**Table of mean nearest-neighbour distance, density and formation energy for crystals that contain indium**

For 10 crystals that contain indium, the table gives the mean nearest-neighbour distance, density and formation energy as calculated with PBE using the unnamed plane-wave code. The column of mean atomic mass is taken from the formula of each crystal.

| crystal | mean atomic mass (u) | mean nearest-neighbour distance (Å) | density (g/cm³) | formation energy (eV/atom) |
|---|---|---|---|---|
| ZnInCuSb2 (Pmmm) | 97.45 | 2.765 | 6.84 | 0.1807 |
| GaIn4Bi5 (R3m) | 157.39 | 2.914 | 6.72 | 0.0169 |
| Ga5In3Sb8 (Pm) | 104.20 | 2.723 | 5.33 | -0.1285 |
| In6AsP5 (Cm) | 76.56 | 2.437 | 4.66 | -0.1304 |
| GaInSbP (P222_1) | 84.32 | 2.558 | 4.98 | -0.1607 |
| Al4In3Sb4As3 (R3m) | 83.16 | 2.629 | 4.63 | -0.2066 |
| GaInGeSe4 (I-4m2) | 81.87 | 2.646 | 5.68 | -0.2676 |
| Ga2InB3P3N3 (P31m) | 35.14 | 1.801 | 4.60 | -0.3005 |
| ScGaInN3 (C2/m) | 45.25 | 2.195 | 6.56 | -0.4457 |
| LaInPt (P-62m) | 149.60 | 2.975 | 10.20 | -0.9780 |

Crystals with a larger mean nearest-neighbour distance tend to have a higher mean atomic mass, though not in every case. One exception is GaInGeSe4. It has a larger mean nearest-neighbour distance than GaInSbP, 2.646 Å against 2.558 Å, but a lower mean atomic mass, 81.87 u against 84.32 u.